A look at band gap and formation energy in crystals that contain oxygen

Calculations with PBE in GPAW give the band gap and formation energy of 10 crystals that contain oxygen, collected in the table below. Measured band gaps are usually larger than those calculated with PBE.

| crystal | structure | band gap (eV) | formation energy (eV/atom) |
|---|---|---|---|
| NaRhO2 | R-3m | 1.1 | −1.0841 |
| In6IrSn2O8 | Fm-3m | 0.0 | −1.2036 |
| FeSbO4 | I4_1md | 0.0 | −1.2778 |
| TaFeSn2O6 | P4/mmm | 0.0 | −1.6357 |
| TaV2SbO10 | Pm | 1.3 | −2.0800 |
| Zr2SiGeO8 | Cmmm | 1.2 | −2.6146 |
| Sr2TiGeO6 | Fm-3m | 2.7 | −2.6723 |
| HfTiTaNbO8 | Cmm2 | 0.0 | −2.8759 |
| YAlO3 | P3m1 | 2.6 | −2.9859 |
| LaYTi2O6 | P4/mmm | 0.0 | −3.0464 |

As for band gap and formation energy, the table gives no sign that one tracks the other.